## Table: minimum direct gap, surface energy, ionisation energy and electron affinity, films with (110) faces

For each of 6 films with (110) faces, the minimum direct gap, surface energy, ionisation energy and electron affinity were calculated with PBE+D3, using SIESTA 5.4.2, and are entered in the table.

```
crystal     crystal structure    film  minimum direct gap (eV)  surface energy (J/m²)  ionisation energy (eV)  electron affinity (eV)
CdO(110)          zinc blende  10.9 Å                      0.6                    1.1                   5.581                     5.0
InSb(110)         zinc blende   4.7 Å                      1.4                    0.5                   4.641                     3.5
CdS(110)          zinc blende  10.3 Å                      1.7                    0.6                   5.835                     4.1
ZnSe(110)         zinc blende  11.9 Å                      1.9                    0.6                   5.845                     4.0
AlN(110)          zinc blende   6.2 Å                      2.8                    2.7                   5.800                     3.3
H4BrN(110)              P-43m   8.4 Å                      4.0                    0.3                   5.434                     1.5
```

Range of minimum direct gap: from 0.6 eV for CdO(110) up to 4.0 eV for H4BrN(110). There is a general tendency here for a larger electron affinity to go with a smaller minimum direct gap. CdS(110) goes against this: its electron affinity is larger than that of InSb(110) (4.1 eV against 3.5 eV), yet its minimum direct gap of 1.7 eV is larger than the 1.4 eV of InSb(110).